### Calculated band gaps for crystals of space group R3m

We calculate the band gaps of 7 crystals of space group R3m with PW91 in FLEUR and collect the values in the table below. A relaxation with PBEsol provides the crystal structures used here. Unlike the other columns, the mean atomic mass follows directly from the formula.

| crystal | band gap (eV) | mean atomic mass (u) |
|---|---|---|
| ZnCdTe2 | 0.760 | 108 |
| TaMoN | 0.000 | 97 |
| ScInN2 | 1.345 | 47 |
| ScZnInO4 | 1.568 | 41 |
| TiVC | 0.000 | 37 |
| ScZnGaO4 | 2.485 | 35 |
| ScZnAlO4 | 3.338 | 29 |

ScZnAlO4 3.338 eV, ScZnGaO4 2.485 eV, ScZnInO4 1.568 eV: each step moves one element down its group, and each step lowers the band gap. A higher mean atomic mass tends to go with a smaller band gap. ScInN2 and TiVC go against this tendency: ScInN2 has the higher mean atomic mass (47 u against 37 u), yet its band gap is larger (1.345 eV against 0.000 eV). The mean band gap is 2.464 eV for the 3 crystals that contain oxygen and 0.526 eV for all others.